**Defect formation energy, maximum shift of a host atom and outward shift of the neighbours across point defects in crystals that contain magnesium**

The following table gives defect formation energy, maximum shift of a host atom and outward shift of the neighbours for 15 point defects in crystals that contain magnesium. The values were obtained from r2SCAN calculations performed with VASP 6.6.1.

```
crystal      crystal structure                                                             defect  defect formation energy (eV)  max. shift of a host atom (Å)  mean outward shift of neighbours (Å)
Mg5Hg3                P6_3/mcm                  Hg-on-Mg antisite (5-fold site), cell of 32 atoms                         1.037                          0.141                                -0.048
MgZn5O6                     R3                          O vacancy (site 3 of 4), cell of 23 atoms                         4.771                          0.198                                -0.134
Mg6SbAs3                    Cm                         Mg vacancy (site 6 of 6), cell of 29 atoms                         2.421                          0.491                                 0.061
MgCuP                     Pnma                                       Mg vacancy, cell of 23 atoms                         1.716                          0.109                                -0.004
Mg4ZnO5                   C2/m                  Zn-on-Mg antisite (site 2 of 2), cell of 30 atoms                         2.955                          0.033                                 0.028
Ba3MgNb2O9               P-3m1                O vacancy (next to 1 Mg and 1 Nb), cell of 29 atoms                         6.676                          0.160                                 0.153
NaMgBO3                   C2/c                          O vacancy (5-fold site), cell of 35 atoms                         6.806                          0.182                                -0.182
Mg2BeSeS2                 P3m1                                       Be vacancy, cell of 23 atoms                         4.021                          0.399                                 0.261
Mg5ZnO6                   Cmmm                         Mg vacancy (site 2 of 3), cell of 23 atoms                         8.772                          0.130                                 0.104
Mg2ZnCd2Te5                 Cm                         Cd vacancy (site 1 of 2), cell of 29 atoms                         3.162                          0.282                                -0.177
Mg2Sc                 P6_3/mmc                                       Mg vacancy, cell of 23 atoms                         1.329                          0.040                                -0.003
MgPb3S4                   R-3m                         Pb vacancy (site 1 of 2), cell of 31 atoms                         2.528                          0.104                                 0.089
LiMgAs            half-Heusler                                       Mg vacancy, cell of 47 atoms                         3.798                          0.222                                 0.110
MgSi2B2                   Pnnm                                       Mg vacancy, cell of 29 atoms                         2.288                          0.128                                -0.018
Li3MgAl4                 P-4m2  Al-on-Li antisite (next to 8 Al, 2 Li and 2 Mg), cell of 32 atoms                         0.988                          0.155                                -0.004
```

The outward shift of the neighbours ranges from -0.182 Å for the O vacancy in NaMgBO3 to 0.261 Å for the Be vacancy in Mg2BeSeS2. The outward shift of the neighbours and the defect formation energy of these crystals do not appear to be related in any systematic way. Defect energies are stated for neutral defects, with atoms exchanged with the pure elements.